### Calculated band gaps for crystals that contain tin

The values of band gaps below were calculated, not measured. They cover 9 crystals that contain tin and were obtained with AM05 in SIESTA 5.4.2. The geometries used here were relaxed with r2SCAN first. No calculation was needed for the mean atomic mass. The formula gives it. Calculations with AM05 usually underestimate band gaps compared with measurement.

| crystal | mean atomic mass (u) | band gap (eV) |
|---|---|---|
| WSnO4 (P2_13) | 61.09 | 3.6 |
| SiGeSn2O8 (I-4) | 38.84 | 1.5 |
| Si3Sn3N8 (R3) | 39.46 | 1.5 |
| Ti4PdPt3Si2Sn2 (Cmm2) | 98.06 | 0.8 |
| Ti4PdPt3Sn4 (P-43m) | 113.16 | 0.7 |
| Si2Ge3Sn (Imm2) | 65.46 | 0.3 |
| Cr3Sn (P6_3/mmc) | 68.67 | 0.0 |
| NiCuAu2Sn4 (C2/m) | 123.88 | 0.0 |
| Hg2GeSnAs4 (I-4) | 111.53 | 0.0 |

As a tendency, a larger band gap goes with a lower mean atomic mass. Ti4PdPt3Sn4 and Cr3Sn go against the tendency. The band gap is larger for Ti4PdPt3Sn4, at 0.7 eV against 0.0 eV. Its mean atomic mass is still higher, at 113.16 u against 68.67 u.